# Crystals that contain oxygen: mean nearest-neighbour distance, minimum direct gap, effective electron mass and density

Below are 12 crystals that contain oxygen with their mean nearest-neighbour distance, minimum direct gap, effective electron mass and density. The values come from calculations with r2SCAN, run in VASP.

```
crystal             mean nearest-neighbour distance (Å)  minimum direct gap (eV)  electron mass (mₑ)  density (g/cm³)
MgZn4CdO6 (Cm)                                    1.980                     1.11                0.19             5.45
CaZrPb2O6 (P4mm)                                  2.151                     2.06                0.29             7.15
MgGeO3 (R-3)                                      1.897                     4.87                0.36             4.97
MgSiO3 (Cmcm)                                     1.843                     6.02                0.39             4.11
NbCu3S2O2 (Cmm2)                                  2.104                     1.88                0.46             4.16
ZrSi2GeO8 (Imm2)                                  1.804                     3.43                0.48             5.07
La2LuInO6 (R3)                                    2.225                     4.28                0.49             7.18
P2O5 (Fdd2)                                       1.499                     6.43                0.53             2.70
LuScAl2O6 (P2_1/c)                                1.843                     3.70                0.55             5.53
Li3PO4 (I-42m)                                    1.697                     7.51                0.62             2.53
VAlO4 (Cmmm)                                      1.864                     0.46                0.95             4.25
Mg2TiO4 (I-42d)                                   1.867                     4.92                3.49             3.02
```

The density is highest for La2LuInO6 (7.18 g/cm³) and lowest for Li3PO4 (2.53 g/cm³). The mean nearest-neighbour distance and the density tend to rise together. A larger mean nearest-neighbour distance mostly goes with a higher density. Compare NbCu3S2O2 and LuScAl2O6. NbCu3S2O2 has a larger mean nearest-neighbour distance, 2.104 Å against 1.843 Å. Yet its density is lower, 4.16 g/cm³ against 5.53 g/cm³. The mean nearest-neighbour distance of LuScAl2O6 is 1.843 Å, that of Mg2TiO4 is 1.867 Å. These are almost equal. The density, however, is 5.53 g/cm³ for LuScAl2O6 and 3.02 g/cm³ for Mg2TiO4.